### Formation energy, density, mean nearest-neighbour distance and minimum direct gap of crystals of space group I-4m2, calculated values

Using VASP at the PBEsol level, I obtained the formation energy, density, mean nearest-neighbour distance and minimum direct gap of 13 crystals of space group I-4m2, as listed below.

\begin{tabular}{lrrrr}
\hline
crystal & formation energy (eV/atom) & density (g/cm³) & mean nearest-neighbour distance (Å) & minimum direct gap (eV) \\
\hline
SiO2 & -2.86 & 1.6 & 1.622 & 5.76 \\
Mg5SeS4 & -1.37 & 2.4 & 2.461 & 2.93 \\
Mg5TeS4 & -1.27 & 2.6 & 2.489 & 1.88 \\
NaLiZnS2 & -1.03 & 2.9 & 2.534 & 2.08 \\
ZrSO & -1.99 & 4.1 & 2.243 & 0.69 \\
Al5In2As7 & -0.35 & 4.3 & 2.489 & 1.05 \\
In2BP3 & 0.06 & 4.6 & 2.302 & 0.27 \\
SiGeO4 & -2.21 & 4.8 & 1.797 & 4.13 \\
Sc3Ge2N3O4 & -1.67 & 5.1 & 1.950 & 2.12 \\
Ga2InAs2P & -0.27 & 5.1 & 2.451 & 0.36 \\
Al2GaIn2N5 & -0.68 & 5.6 & 1.985 & 0.97 \\
Pb5TeSe4 & -0.24 & 6.1 & 2.955 & 0.43 \\
SiSn2PbO8 & -1.57 & 6.8 & 1.880 & 0.21 \\
\hline
\end{tabular}

I find the largest mean nearest-neighbour distance for Pb5TeSe4 (2.955 Å) and the smallest for SiO2 (1.622 Å). Crystals with a higher formation energy mostly have a larger mean nearest-neighbour distance as well. The tendency does not hold for In2BP3 and NaLiZnS2: although the formation energy of In2BP3 (0.06 eV/atom) is higher than that of NaLiZnS2 (-1.03 eV/atom), the mean nearest-neighbour distance of In2BP3 (2.302 Å) is smaller than that of NaLiZnS2 (2.534 Å).